### Shear modulus and elastic constant C11 of crystals of space group R-3 that contain oxygen

The table lists the shear modulus and elastic constant C11 of 10 crystals of space group R-3 that contain oxygen. The values were calculated with MACE-MPA-0+D3(BJ) in MACE.

| crystal | shear modulus (GPa) | C11 (GPa) |
|---|---|---|
| YAl3O6 | 94.50 | 367.46 |
| Al3GaO6 | 110.23 | 439.08 |
| NaNbO3 | 38.89 | 180.04 |
| Li2NbSbO6 | 93.56 | 265.40 |
| ScInO3 | 71.61 | 281.10 |
| ScAl3O6 | 104.97 | 390.18 |
| La2TiPbO6 | 36.74 | 232.65 |
| ScGa3O6 | 79.76 | 331.06 |
| Mg3SeO6 | 76.91 | 254.25 |
| ScGaO3 | 76.62 | 315.06 |

Crystals with a higher shear modulus mostly have a higher elastic constant C11 as well. Li2NbSbO6 and ScGaO3 are an exception. Li2NbSbO6 has the higher shear modulus (93.56 GPa against 76.62 GPa). Yet its elastic constant C11 is lower, at 265.40 GPa against 315.06 GPa.

Averaged over the 3 crystals that contain aluminium, the elastic constant C11 is 398.91 GPa. Averaged over the others, it is 265.65 GPa. The lowest elastic constant C11 is found for NaNbO3, with 180.04 GPa. The highest is found for Al3GaO6, with 439.08 GPa.